Calculated outward shift of the neighbours, defect formation energy and maximum shift of a host atom for niobium vacancies

Calculated with PBE in VASP, the outward shift of the neighbours, defect formation energy and maximum shift of a host atom of 12 niobium vacancies are listed here.

```
crystal,crystal structure,defect,mean outward shift of neighbours (Å),defect formation energy (eV),max. shift of a host atom (Å)
Na2TaNbO6,R-3,"Nb vacancy, cell of 39 atoms",0.024,17.32,0.41
Zr3NbC4,R-3m,"Nb vacancy, cell of 31 atoms",0.087,7.30,0.09
NbSnS2,P6_3/mmc,"Nb vacancy, cell of 31 atoms",0.001,5.06,0.12
NbWB4,P-6m2,"Nb vacancy, cell of 47 atoms",-0.015,4.58,0.05
Ta3NbC4,P-6m2,"Nb vacancy, cell of 31 atoms",0.038,4.18,0.10
NbCr2,cubic Laves,"Nb vacancy, cell of 23 atoms",-0.038,4.01,0.08
Nb2C,CdI2 type,"Nb vacancy, cell of 26 atoms",0.090,3.74,0.09
NbMn2Al,Heusler,"Nb vacancy, cell of 31 atoms",-0.102,2.88,0.10
NbCo2,cubic Laves,"Nb vacancy, cell of 23 atoms",-0.050,2.26,0.31
TiNb2MoN4,P-6m2,"Nb vacancy, cell of 31 atoms",0.036,1.97,0.17
Ti2NbN3,I4/mmm,"Nb vacancy, cell of 29 atoms",0.023,0.93,0.12
Hf5Nb3N8,P2/m,"Nb vacancy (site 1 of 2), cell of 31 atoms",0.018,0.51,0.10
```

Maximum shift of a host atom and defect formation energy show no clear relation in this table. At the ends of the maximum shift of a host atom range stand the Nb vacancy in NbWB4, with 0.05 Å, and the Nb vacancy in Na2TaNbO6, with 0.41 Å. Energies are given for neutral defects, with the pure elements as the source and sink of atoms.